The table lists the mean nearest-neighbour distance, density and transverse speed of sound of 11 crystals that contain phosphorus. All values were calculated with SevenNet-0 in SevenNet.

| crystal | structure | mean nearest-neighbour distance (Å) | density (g/cm³) | transverse speed of sound (km/s) |
|---|---|---|---|---|
| Th2BiPTe2 | P-4m2 | 3.1702 | 9.2 | 1.5 |
| In2PTe | R-3m | 2.9016 | 6.2 | 1.9 |
| In4Sb2AsP | Pc | 2.6763 | 5.2 | 1.5 |
| In5Sb2P3 | I-4m2 | 2.6589 | 5.0 | 1.7 |
| GaIn5As5P | Cm | 2.5634 | 5.2 | 2.0 |
| Ta3Nb3As2P4 | Pmm2 | 2.5348 | 9.1 | 2.6 |
| AlP | zinc blende | 2.3832 | 2.3 | 3.6 |
| Al4In4P7N | Cm | 2.3251 | 3.8 | 2.7 |
| Ga6P5N | C222 | 2.2578 | 4.2 | 2.7 |
| Al5SbP2N2 | R3m | 2.1074 | 3.3 | 2.7 |
| Al10GaInP6N6 | P1 | 2.0679 | 3.2 | 3.3 |

A higher transverse speed of sound usually goes with a smaller mean nearest-neighbour distance in this table. Compare AlP and Al5SbP2N2. AlP has the higher transverse speed of sound, 3.6 km/s against 2.7 km/s. Its mean nearest-neighbour distance, 2.3832 Å, is still larger than the 2.1074 Å of Al5SbP2N2. Group 1: the 4 crystals that contain aluminium, mean transverse speed of sound 3.1 km/s. Group 2: all others, mean transverse speed of sound 2.0 km/s.

Some of these crystals exist only on paper. Whether all of them can be made is not shown by calculations like these.